## Table of surface energy and mean nearest-neighbour distance for films that contain yttrium

Listed here are 10 films that contain yttrium together with their surface energy and mean nearest-neighbour distance, each obtained from a SevenNet-0 calculation in SevenNet.

| crystal | crystal structure | film | surface energy (J/m²) | mean nearest-neighbour distance (Å) |
|---|---|---|---|---|
| YCuO2(11-20) | R-3m | 3.5 Å | 0.75 | 1.876 |
| YNbO4(010) | P2/c | 10.8 Å | 1.07 | 1.963 |
| Y2O3(11-20) | P-3m1 | 7.3 Å | 1.32 | 2.181 |
| YSc2N3(010) | Immm | 4.7 Å | 1.03 | 2.194 |
| LaY3O6(11-20) | P3m1 | 5.6 Å | 1.20 | 2.204 |
| YScN2(010) | C2/m | 8.3 Å | 2.10 | 2.206 |
| YN(110) | rock salt | 6.9 Å | 1.70 | 2.244 |
| YAl2Si2(11-20) | P-3m1 | 10.4 Å | 0.90 | 2.596 |
| YGa2(11-20) | P6/mmm | 12.7 Å | 1.07 | 2.693 |
| YHg(110) | CsCl type | 7.8 Å | 0.62 | 3.182 |

Among these crystals, YHg(110) has the largest mean nearest-neighbour distance, at 3.182 Å, and YCuO2(11-20) the smallest, at 1.876 Å. No clear connection between the mean nearest-neighbour distance and the surface energy can be seen among these crystals. LaY3O6(11-20) and YScN2(010) differ little in mean nearest-neighbour distance (2.204 Å and 2.206 Å) but clearly in surface energy (1.20 J/m² and 2.10 J/m²).